### Refractive index and band gap of crystals of two elements

We calculated the refractive index and band gap of 14 crystals of two elements with LDA, running the calculations in VASP. The table gathers the results. The structures used here were relaxed beforehand with r2SCAN, another method. Note the difference in origin: the mean atomic mass follows from the formula, not from the calculations.

| crystal | mean atomic mass (u) | long-wavelength refractive index | band gap (eV) |
|---|---|---|---|
| MgH2 (Pa-3) | 8.77 | 2.21 | 2.3 |
| MgH2 (Pbcn) | 8.77 | 2.08 | 3.3 |
| MgH2 (Pnma) | 8.77 | 2.46 | 1.5 |
| SiO2 (C222_1) | 20.03 | 1.50 | 5.5 |
| SiO2 (I-42d) | 20.03 | 1.50 | 5.7 |
| SiO2 (P3_221) | 20.03 | 1.58 | 5.7 |
| Si3N4 (P6_3/m) | 20.04 | 2.06 | 4.2 |
| Mg3N2 (R-3c) | 20.19 | 2.45 | 1.4 |
| MgS (NiAs type) | 28.18 | 2.36 | 3.2 |
| GeO2 (rutile) | 34.88 | 2.08 | 1.7 |
| SrO2 (Cmcm) | 39.87 | 1.70 | 2.3 |
| ZnS (zinc blende) | 48.72 | 2.48 | 1.9 |
| SnO2 (Pbcn) | 50.24 | 2.13 | 1.3 |
| MgSe (NiAs type) | 51.64 | 2.60 | 2.2 |

In this table, band gap and refractive index tend to pull against each other, with a larger band gap in most cases pairing with a lower refractive index. MgSe and SnO2 run against this tendency. MgSe has the larger band gap of the two (2.2 eV and 1.3 eV), while its refractive index is higher (2.60 and 2.13). Splitting the table helps here. Crystals that contain silicon, 4 in all, average 1.66 in refractive index, and the rest average 2.25. Calculations with LDA usually underestimate band gaps compared with measurements.